Below you will find maximum zone-centre phonon frequency without LO shift and formation energy of 11 crystals of three elements. The numbers come from SOGGA calculations run in VASP 6.6.1.

```
crystal,"max. phonon at Γ, no LO shift (cm⁻¹)",formation energy (eV/atom)
LaScO3 (P-6m2),650,-3.2210
LaLuO3 (P-6m2),626,-3.2412
MgCdO2 (P4/nmm),555,-1.8041
CdCoO2 (P4/nmm),527,-0.6883
BaTiO3 (P4mm),504,-3.2060
CaCuBi (P6_3mc),229,-0.4794
Pt2WMo (P4/mmm),228,-0.2472
Rh2WMo (P4/mmm),227,-0.1948
Ru2WMo (P4/mmm),226,0.0696
CaCuBi (Pnma),213,-0.4746
CaCuBi (half-Heusler),198,-0.4612
```

In most cases a higher maximum zone-centre phonon frequency without LO shift goes along with a lower formation energy. Pt2WMo goes against this: its maximum zone-centre phonon frequency without LO shift is higher than that of CaCuBi (Pnma) (228 cm⁻¹ against 213 cm⁻¹), yet its formation energy is higher (-0.2472 eV/atom against -0.4746 eV/atom). Likewise, Rh2WMo has a higher maximum zone-centre phonon frequency without LO shift than CaCuBi (half-Heusler) (227 cm⁻¹ against 198 cm⁻¹), but a formation energy that is higher (-0.1948 eV/atom against -0.4612 eV/atom). The maximum zone-centre phonon frequency without LO shift is highest for LaScO3, at 650 cm⁻¹, and lowest for CaCuBi (half-Heusler), at 198 cm⁻¹.